## Crystals that contain tin and their effective electron mass, longitudinal speed of sound, Debye temperature and static permittivity

The table below lists effective electron mass, longitudinal speed of sound, Debye temperature and static permittivity for 8 crystals that contain tin, all calculated with PBEsol in VASP.

| crystal | electron mass (mₑ) | longitudinal speed of sound (km/s) | elastic Debye temperature (K) | static relative permittivity |
|---|---|---|---|---|
| SnSiO4 (F-43m) | 0.48 | 7.32 | 353.09 | 4.4 |
| Li4SnO4 (Cmcm) | 0.51 | 6.02 | 510.39 | 7.5 |
| GeSnS4 (P222_1) | 0.37 | 3.02 | 197.51 | 9.8 |
| HfGe2SnO8 (I-4m2) | 0.30 | 6.74 | 514.80 | 13.8 |
| HfGeSn2O8 (P2/m) | 0.25 | 6.81 | 540.48 | 15.4 |
| HfSi2SnO8 (Immm) | 0.34 | 7.99 | 683.63 | 15.9 |
| ZrHf2SnO8 (P1) | 1.32 | 6.28 | 477.62 | 18.6 |
| Si2GeSnO8 (Imm2) | 0.30 | 8.57 | 756.80 | 29.3 |

The static permittivity and the Debye temperature mostly rise together in this table. Against the trend, ZrHf2SnO8 combines a higher static permittivity than HfGe2SnO8 (18.6 versus 13.8) with a lower Debye temperature (477.62 K versus 514.80 K). Between SnSiO4, at 4.4, and Si2GeSnO8, at 29.3, lie all other static permittivities of the table. Whether each of these crystals can actually be made is not shown by such calculations. Some of them exist only on paper.